### Band gaps of crystals that contain oxygen

For 8 crystals that contain oxygen we calculated the band gaps with TPSS, running VASP 6.6.1, and the results are summarised below. The crystal structures had been relaxed beforehand with PBE. The mean atomic mass is not a calculated result but follows from the formula.

\begin{tabular}{lrrr}
\hline
crystal & structure & mean atomic mass (u) & band gap (eV) \\
\hline
BaSrHf2O6 & Fm-3m & 68 & 3.7 \\
NaZrTiBiO6 & Cm & 47 & 3.2 \\
Ba2HfTiO6 & P4/mmm & 60 & 1.9 \\
PbTiO3 & I4/mcm & 61 & 1.6 \\
TiSiO4 & Cmmm & 23 & 1.2 \\
Ba2Au3Sb3O8 & R32 & 85 & 0.0 \\
LiTiO2 & R3m & 22 & 0.0 \\
Ba2CoNiO5 & P4/mmm & 52 & 0.0 \\
\hline
\end{tabular}

We see no obvious link between band gap and mean atomic mass in this set.

Whether each of these crystals can actually be made is not something these calculations show. Some exist only on paper.